# Crystals that contain tin: band gaps

The band gaps of 11 crystals that contain tin were calculated with GLLB-SC in GPAW, and the results are collected in the following table. All values refer to crystal structures that had been relaxed with PBEsol in an earlier step. The mean atomic mass is not a result of the calculations but follows directly from the chemical formula.

```
crystal           mean atomic mass (u)  band gap (eV)
Si3Sn (R3m)                         51            0.4
Si5Sn (Pm)                          43            0.5
SiSnC2 (R3m)                        43            1.9
Al2GeSnO6 (R3)                      34            2.5
SnO2 (P4_2/mnm)                     50            3.0
GeSnO4 (I4_1/a)                     43            3.2
ZnSnO3 (R-3)                        46            3.4
Ba2TiSnO6 (Pmm2)                    54            4.3
MgSnO3 (R3c)                        38            4.7
SnF2 (P4_12_12)                     52            5.0
Mg2SnF6 (P-62m)                     31            6.5
```

With 6.5 eV, Mg2SnF6 has the largest band gap of all entries, whereas the band gap of Si3Sn, 0.4 eV, is the smallest. Within this set, the mean atomic mass gives no useful indication of the band gap. The mean band gap is 0.9 eV for the 3 crystals that contain silicon and 4.1 eV for all other crystals in the table.